Using CP2K at the PBE+D3(BJ) level, we have calculated the minimum direct gap and ionisation energy of 11 films with (010) faces that contain oxygen, and the table below sets them side by side. All crystal structures had first been relaxed with PBEsol, and the calculations were then carried out on those structures.

```
crystal,crystal structure,film,minimum direct gap (eV),ionisation energy (eV)
SiGeO4(010),P2_1/c,6.5 Å,2.945,8.588
GeSnO4(010),Cmmm,6.6 Å,1.258,7.668
SnSiO4(010),Cmmm,6.4 Å,1.716,7.487
GaAuO3(010),Cc,12.5 Å,1.407,6.349
MgZn3O4(010),Cm,8.1 Å,1.744,5.928
Cd2SnO4(010),Pbam,14.9 Å,0.584,5.857
MgZn2CdO4(010),Cm,8.3 Å,1.383,5.709
MgCd3O4(010),Amm2,13.0 Å,0.599,5.533
Ca2SnO4(010),Pbam,14.5 Å,2.772,5.207
In2CuAuO4(010),C2/m,5.0 Å,0.273,4.549
Mg5ZnO6(010),Cmmm,19.0 Å,3.594,4.110
```

For these crystals, knowing the minimum direct gap tells us little about the ionisation energy, since the two are not clearly related here. If we separate out the 4 crystals that contain magnesium, their mean ionisation energy comes to 5.320 eV, compared with 6.529 eV for the others.